Computed mean nearest-neighbour distance, formation energy and band gap of crystals of space group P1

Here we have 15 crystals of space group P1, and for each of them the mean nearest-neighbour distance, formation energy and band gap as calculated with PBE. The calculations were run in the unnamed code. As a rule, band gaps from PBE fall below the measured ones.

```
crystal         mean nearest-neighbour distance (Å)  formation energy (eV/atom)  band gap (eV)
SiSn6Pb5                                      2.849                        0.18          0.000
SiPb11                                        3.378                        0.09          0.000
GaAuGeTe3Se                                   2.579                       -0.20          0.283
Al2Ga8Sb6AsP3                                 2.518                       -0.24          0.274
AlGa4In7As12                                  2.545                       -0.27          0.000
ZnCd8Hg3Se10S2                                2.609                       -0.53          0.190
AlGaIn2Se4S2                                  2.510                       -0.56          0.000
Zn3Cd8HgSe10S2                                2.556                       -0.61          0.548
Hf2Sn2TeSe2S5                                 2.582                       -0.82          0.000
Ta5NbCN2                                      2.170                       -0.84          0.000
Sn4S3O5                                       2.169                       -0.91          0.233
TiSi2GeN4O2                                   1.715                       -1.35          2.714
MnZnO2                                        2.004                       -1.39          0.000
Al4Ga4Si3GeO20                                1.744                       -2.43          3.530
Zr3HfO8                                       2.092                       -3.43          3.700
```

The mean nearest-neighbour distance and the formation energy tend to move together. A larger mean nearest-neighbour distance usually comes with a higher formation energy, but not in every case. The tendency does not always hold. For Hf2Sn2TeSe2S5 the mean nearest-neighbour distance is 2.582 Å, for Al2Ga8Sb6AsP3 it is 2.518 Å. The formation energy of Hf2Sn2TeSe2S5 is -0.82 eV/atom, which is lower than the -0.24 eV/atom of Al2Ga8Sb6AsP3.